Using UPET with PET-OMat-S, we obtained the volume per atom and density of 12 crystals that contain bismuth, listed in the table below. The mean atomic mass listed here is derived from the formula rather than calculated.

\begin{tabular}{lrrr}
\hline
crystal & volume per atom (Å³) & density (g/cm³) & mean atomic mass (u) \\
\hline
Cs3BiSbBr9 (P3m1) & 41.8 & 4.12 & 103 \\
Ba3BiN (Pm-3m) & 35.2 & 5.99 & 127 \\
SrMgCdBiSb (P3m1) & 32.0 & 5.75 & 111 \\
NaBi (P4/mmm) & 29.2 & 6.59 & 116 \\
NbBiSe4 (Cmmm) & 28.8 & 5.94 & 103 \\
BiS2 (C2/m) & 25.3 & 5.99 & 91 \\
Zn3Pt3Bi2 (Pmm2) & 19.0 & 13.08 & 150 \\
AgBiO2 (P6\_3/mmc) & 18.9 & 7.66 & 87 \\
Bi2O3 (R-3c) & 16.8 & 9.21 & 93 \\
VPb2BiO6 (P4/mmm) & 14.7 & 8.67 & 77 \\
Li3BiO4 (I-42m) & 12.5 & 4.88 & 37 \\
LuTi2BiO6 (P4/mmm) & 12.1 & 7.90 & 58 \\
\hline
\end{tabular}

Cs3BiSbBr9 reaches the largest volume per atom in the table (41.8 Å³), while LuTi2BiO6 has the smallest (12.1 Å³). Crystals with a larger volume per atom mostly have a higher mean atomic mass as well. Cs3BiSbBr9 and Zn3Pt3Bi2 go against this tendency. Cs3BiSbBr9 has the larger volume per atom (41.8 Å³ against 19.0 Å³), yet its mean atomic mass, 103 u, is lower than that of Zn3Pt3Bi2, 150 u. A similar volume per atom does not guarantee a similar mean atomic mass. Zn3Pt3Bi2 and AgBiO2 have volumes per atom of 19.0 Å³ and 18.9 Å³ but mean atomic masses of 150 u and 87 u. Averaged over the 5 crystals that contain oxygen, the volume per atom is 15.0 Å³. The remaining crystals average 30.2 Å³.